**Table: band gaps for crystals with the wurtzite structure**

This page gives calculated band gaps for 13 crystals with the wurtzite structure. The calculations were done in FLEUR at the revPBE level. The crystal structures had been relaxed with PBE before these calculations. Unlike the other columns, the mean atomic mass needs no calculation beyond the formula.

```
crystal  band gap (eV)  mean atomic mass (u)
AlN                4.0                    20
GeSn               0.0                    96
CuCl               0.7                    49
GaN                1.8                    42
CuI                1.2                    95
CdTe               0.8                   120
SiGe               0.4                    50
CdS                1.3                    72
CdSe               0.7                    96
InN                0.0                    64
InP                0.6                    73
PbS                1.5                   120
CuBr               0.6                    72
```

- We see no clear connection between the band gap and the mean atomic mass here.
- Replacing one element by the next one down its group does not shift the band gap consistently (CuCl 0.7 eV, CuBr 0.6 eV, CuI 1.2 eV).
- Averaged over the 3 crystals that contain nitrogen, the band gap is 1.9 eV. For the rest it is 0.8 eV.